## Exercise: comparing net spin moments per atom across crystals of four elements

Let us work through a set of 16 crystals of four elements. Their net spin moments per atom were calculated with GPAW at the PBEsol level and are listed below. Unlike the other columns, the mean atomic mass was not calculated with the method above but worked out from the formula.

| crystal | structure | net moment per atom (μB) | mean atomic mass (u) |
|---|---|---|---|
| HfTi2MoO8 | Cmm2 | 0.167 | 41.5 |
| Co6Pt2SiGe3 | P3m1 | 0.151 | 82.5 |
| CoRuBi2O6 | P4/mmm | 0.289 | 67.4 |
| SrLiMnAs2 | I-4m2 | 0.750 | 59.9 |
| CdFeTeO | Pmmm | 0.000 | 78.0 |
| K2AgMoBr6 | Fm-3m | 0.300 | 76.1 |
| CrAgSeS | R3m | 0.750 | 67.7 |
| La2VMnS6 | Fm-3m | 0.508 | 57.6 |
| CrMoN3F3 | Cm | 0.115 | 30.9 |
| FeCoNiPt | Pmm2 | 1.379 | 92.1 |
| ZrHfV2S8 | P1 | 0.167 | 52.3 |
| Sr3Fe2CuO6 | P4/mmm | 0.510 | 44.5 |
| NbCo3Cu3Ru | P-4m2 | 0.452 | 70.2 |
| Ti2Cr2CN3 | Cmmm | 0.352 | 31.7 |
| Fe2SnPbO6 | R3 | 0.000 | 53.4 |
| CoCuAgPd | P3m1 | 0.504 | 84.2 |

The mean atomic mass and the net spin moment per atom do not seem to follow each other here in any clear way.